### A table of computed effective electron mass and band gap for crystals that contain tin

Using PBEsol in GPAW 26.7.0, we computed the effective electron mass and band gap of 11 crystals that contain tin. The table summarizes these results. Structural relaxation preceded these calculations and used r2SCAN. Unlike the other columns, the mean atomic mass comes from the formula.

| crystal | structure | electron mass (mₑ) | band gap (eV) | mean atomic mass (u) |
|---|---|---|---|---|
| Hf2Sn2TeSe4S3 | P1 | 0.571 | 0.7 | 95 |
| Sn3P4 | P-43m | 0.323 | 0.9 | 69 |
| TiSnS4 | P222_1 | 0.751 | 1.5 | 49 |
| Sc2Cd3SnO8 | Cm | 0.287 | 1.0 | 48 |
| HfSnS4 | I-4 | 0.592 | 1.4 | 71 |
| Si2GeSnO8 | P3m1 | 0.590 | 3.1 | 31 |
| Li2CdSnS4 | Pmn2_1 | 0.259 | 1.9 | 47 |
| Si3SnO8 | Fmm2 | 1.321 | 3.6 | 28 |
| ZrTiSnPb3O9 | Cm | 0.392 | 2.5 | 68 |
| SnO2 | P6_422 | 0.467 | 2.0 | 50 |
| SnO2 | P6_222 | 0.474 | 2.0 | 50 |

We observe an inverse trend between the band gap and the mean atomic mass. Exceptions may occur. Compare ZrTiSnPb3O9 with Sc2Cd3SnO8. The band gap is larger for ZrTiSnPb3O9 (2.5 eV against 1.0 eV). The mean atomic mass is higher for ZrTiSnPb3O9 (68 u against 48 u). The mean band gap is 2.4 eV over the 6 crystals that contain oxygen. It is 1.3 eV over the remaining crystals. Si3SnO8 has the largest band gap in the table, at 3.6 eV. Hf2Sn2TeSe4S3 has the smallest, at 0.7 eV.